Calculated maximum gap near the Fermi level, change in volume per atom and distance to the site's neighbours of 13 selenium-doped crystals (r2SCAN+D3(BJ)-ATM, the unnamed code).

| crystal | crystal structure | defect | max. gap near the Fermi level (eV) | change in volume (%) | mean distance to neighbours (Å) |
|---|---|---|---|---|---|
| ZnCdHgS3 | Cm | Se-doped, cell of 36 atoms | 1.08 | 0.7 | 2.615 |
| InSbS | C2/m | Se-doped, cell of 36 atoms | 1.22 | 0.5 | 2.676 |
| Ta2O5 | Cmmm | Se-doped, cell of 42 atoms | 1.89 | -0.1 | 2.573 |
| GeBiTe3 | P-31m | Se-doped, cell of 30 atoms | 0.72 | -0.8 | 2.374 |
| KClO3 | P2_1/m | Se-doped, cell of 40 atoms | 4.57 | 1.1 | 1.655 |
| Al4SbAsP2 | R3m | Se-doped, cell of 32 atoms | 0.86 | -1.8 | 2.540 |
| ZnS | P6_3mc | Se-doped, cell of 48 atoms | 2.70 | 0.6 | 2.410 |
| Cu2AgPS4 | Pmn2_1 | Se-doped, cell of 32 atoms | 1.48 | 1.1 | 2.408 |
| Al2InAsP2 | P3m1 | Se-doped, cell of 54 atoms | 1.67 | 0.0 | 2.598 |
| AlCdBiTe | R3m | Se-doped, cell of 28 atoms | 0.46 | -1.4 | 2.637 |
| Bi2Te3 | R-3m | Se-doped, cell of 35 atoms | 0.70 | -0.8 | 3.162 |
| Al2Ga2As3P | P-4m2 | Se-doped, cell of 32 atoms | 1.47 | 0.9 | 2.538 |
| Ba2LaTaO6 | R-3 | Se-doped, cell of 30 atoms | 3.03 | 4.5 | 2.689 |

On the whole, the change in volume per atom is larger where the maximum gap near the Fermi level is larger. The trend does not hold for Se-doped Ta2O5 and Se-doped ZnCdHgS3. Se-doped Ta2O5 has the larger maximum gap near the Fermi level, 1.89 eV against 1.08 eV, but its change in volume per atom is smaller, -0.1 % against 0.7 %. The 3 crystals that contain oxygen have a mean maximum gap near the Fermi level of 3.16 eV, the others one of 1.24 eV.